**Point defects in crystals that contain silicon: calculated maximum shift of a host atom, defect formation energy and outward shift of the neighbours**

The table lists maximum shift of a host atom, defect formation energy and outward shift of the neighbours for 8 point defects in crystals that contain silicon, all calculated at the PBEsol level with GPAW 26.7.0.

| crystal | crystal structure | defect | max. shift of a host atom (Å) | defect formation energy (eV) | mean outward shift of neighbours (Å) |
|---|---|---|---|---|---|
| Si3Sn | P-3m1 | Sn vacancy, cell of 31 atoms | 2.53 | 1.536 | -0.764 |
| SiGe4 | C2/m | Ge vacancy (site 4 of 4), cell of 29 atoms | 0.45 | 2.568 | -0.372 |
| Si3Ge | R3 | Si vacancy (site 3 of 5), cell of 23 atoms | 0.44 | 3.351 | -0.370 |
| Si15Ge | Amm2 | Si vacancy (site 7 of 8), cell of 31 atoms | 0.27 | 3.280 | -0.222 |
| ZrBeSi | Cmcm | Be-on-Si antisite, +0.75% biaxial strain in the (10-10) plane, cell of 24 atoms | 0.07 | 1.552 | -0.069 |
| Si2Ge3Sn | P3m1 | Si-on-Ge antisite (next to 4 Si), cell of 24 atoms | 0.04 | 0.037 | -0.036 |
| Si3GeC2 | Pmm2 | C vacancy (site 1 of 3), cell of 23 atoms | 0.50 | 1.931 | 0.001 |
| Si4Ge2SnC3 | P3m1 | Ge-on-C antisite (site 2 of 3), cell of 30 atoms | 0.52 | -0.361 | 0.332 |

At 2.53 Å, the maximum shift of a host atom of the Sn vacancy in Si3Sn is the largest in the set, while the Si-on-Ge antisite in Si2Ge3Sn sits at the bottom with 0.04 Å. No clear relation between defect formation energy and maximum shift of a host atom shows up in this table. Splitting the table, the 3 crystals that contain tin give a mean maximum shift of a host atom of 1.03 Å, and the remaining ones 0.35 Å. For the Sn vacancy in Si3Sn the defect formation energy is 1.536 eV and for the Be-on-Si antisite in ZrBeSi it is 1.552 eV, nearly equal. The maximum shift of a host atom, however, is 2.53 Å for the Sn vacancy in Si3Sn and 0.07 Å for the Be-on-Si antisite in ZrBeSi.

All defects here are neutral, and energies refer to atoms exchanged with the pure elements.